## Distance to the site's neighbours, substitution energy and change in volume per atom for a set of arsenic-doped crystals that contain selenium

The table lists the distance to the site's neighbours, substitution energy and change in volume per atom of 9 arsenic-doped crystals that contain selenium. All values were calculated with MACE-MPA-0+D3(BJ) in MACE.

| crystal | crystal structure | defect | mean distance to neighbours (Å) | substitution energy (eV) | change in volume (%) |
|---|---|---|---|---|---|
| W3MoTe2Se6 | P3m1 | As-doped, cell of 48 atoms | 2.539 | −0.30 | −0.2 |
| MoSeS | P-6m2 | As-doped, cell of 36 atoms | 2.539 | 1.27 | −0.2 |
| WMoSe4 | P-3m1 | As-doped, cell of 36 atoms | 2.543 | 1.25 | −0.2 |
| WMoSe2S2 | P-6m2 | As-doped, cell of 24 atoms | 2.546 | 1.73 | 0.6 |
| MoTeSe | P-6m2 | As-doped, cell of 24 atoms | 2.552 | 1.28 | −0.6 |
| Mo2TeSe2S | P3m1 | As-doped, cell of 36 atoms | 2.562 | 0.17 | −1.3 |
| InSe | R3m | As-doped, cell of 28 atoms | 2.612 | 1.44 | 0.3 |
| Sn4SeS7 | Pm | As-doped, cell of 24 atoms | 2.688 | 1.69 | 0.1 |
| Sb4Te5Se | P2/m | As-doped, cell of 40 atoms | 2.967 | 0.94 | −0.7 |

The substitution energy is highest for As-doped WMoSe2S2, with 1.73 eV. It is lowest for As-doped W3MoTe2Se6, with −0.30 eV. In this table, the substitution energy tends to be higher where the change in volume per atom is larger. As-doped W3MoTe2Se6 and As-doped MoTeSe do not fit the tendency. The change in volume per atom is −0.2 % for As-doped W3MoTe2Se6 and −0.6 % for As-doped MoTeSe. The substitution energy is −0.30 eV for As-doped W3MoTe2Se6 and 1.28 eV for As-doped MoTeSe, so the substitution energy of As-doped W3MoTe2Se6 is lower. Defect energies refer to neutral defects. The reference for added or removed atoms is the pure elements.